This table lists the formation energy and extinction coefficient at 589 nm of 12 crystals of three elements. All values were calculated with PBEsol in GPAW.

```
crystal   structure  formation energy (eV/atom)  extinction coefficient at 589 nm
AlCuO2     P6_3/mmc                     -2.0829                              0.00
Mg5ZnO6       P-6m2                     -2.4861                              0.00
Mg3ZnS4       P-43m                     -1.2630                              0.00
Ta2MoO8        Cmm2                     -2.5157                              0.07
TiSnCl6       Fm-3m                     -1.3187                              0.12
SiSn6O8       F-43m                     -1.6046                              0.24
AlCuS2          R3m                     -0.7345                              0.45
ScCuS2        I-42d                     -1.1815                              0.87
CdPbP2        P-4m2                      0.1070                              1.28
In6FeOs      Pmn2_1                      0.0141                              2.00
Ge4Te3Se         Pm                     -0.1317                              5.28
Ge3Te2Se     I4/mmm                     -0.1267                              6.10
```

Compare the extinction coefficient at 589 nm with the formation energy. On the whole, a higher extinction coefficient at 589 nm comes with a higher formation energy. Compare Ta2MoO8 with AlCuO2. The extinction coefficient at 589 nm is 0.07 for Ta2MoO8 and 0.00 for AlCuO2. By the tendency, you would expect the opposite of what we find: the formation energy of Ta2MoO8 is lower, -2.5157 eV/atom against -2.0829 eV/atom. Among the crystals that contain oxygen, 4 in all, the mean extinction coefficient at 589 nm is 0.08. Among the others it is 2.01.